The values below are calculated, not measured. They give the band gaps of 8 crystals that contain selenium, from HLE17 runs in VASP. Before these calculations, all structures had been relaxed with r2SCAN. Note one point about the mean atomic mass. It is taken from the formula, not calculated.

```
crystal      structure  band gap (eV)  mean atomic mass (u)
GeSe2           P3_121           1.43                 76.86
PdPt3Te5Se3         R3           0.00                130.55
MoSe2           rutile           0.00                 84.63
SiSe2           C222_1           2.26                 62.01
LiGaSe2          I-42d           2.70                 58.65
GaInSe2            R3m           0.41                 85.62
HfGeSe4         I4_1/a           0.00                 94.50
PdPt3Se8           R-3           0.00                110.29
```

Crystals with a higher mean atomic mass mostly have a smaller band gap. There are exceptions. MoSe2 and GaInSe2 are a counterexample. With 85.62 u against 84.63 u, GaInSe2 has the higher mean atomic mass. But its band gap is larger: 0.41 eV, against 0.00 eV for MoSe2.